Films with (110) faces and their calculated mean nearest-neighbour distance and surface energy

This table covers 16 films with (110) faces. For each crystal it gives the mean nearest-neighbour distance and surface energy. The values come from calculations with SevenNet-l3i5, run in SevenNet 0.13.0.

| crystal | crystal structure | film | mean nearest-neighbour distance (Å) | surface energy (J/m²) |
|---|---|---|---|---|
| SiO2(110) | rutile | 14.8 Å | 1.7529 | 1.2 |
| YSc2N3(110) | I4/mmm | 6.9 Å | 2.2395 | 0.9 |
| CoNiSi4(110) | I4_1/amd | 5.7 Å | 2.2997 | 1.4 |
| AgGaS2(110) | I-42d | 18.0 Å | 2.3512 | 0.4 |
| TiVMnFe(110) | P4mm | 8.1 Å | 2.4112 | 2.2 |
| CrSi2(110) | I4/mmm | 4.3 Å | 2.4403 | 1.7 |
| InCuSe2(110) | I-42d | 8.3 Å | 2.4423 | 0.3 |
| AlFe(110) | CsCl type | 6.1 Å | 2.4516 | 1.7 |
| FeNi2(110) | I4/mmm | 8.9 Å | 2.4570 | 2.0 |
| LiCl(110) | rock salt | 9.0 Å | 2.4578 | 0.3 |
| FeCu3(110) | P4/mmm | 5.4 Å | 2.4944 | 1.7 |
| Al2CuIr(110) | Cmme | 8.7 Å | 2.5088 | 1.3 |
| TiNi2W(110) | P4/mmm | 3.7 Å | 2.5335 | 2.2 |
| NiPt(110) | P4/mmm | 15.4 Å | 2.6253 | 2.0 |
| LiMgPtSn(110) | F-43m | 4.5 Å | 2.7173 | 0.6 |
| ScAl(110) | CsCl type | 11.8 Å | 2.9026 | 1.1 |

Of the crystals in the table, 4 contain iron. For these, the surface energy averages 1.9 J/m². For the rest, it averages 1.1 J/m². The mean nearest-neighbour distance does not follow the surface energy in any clear way here.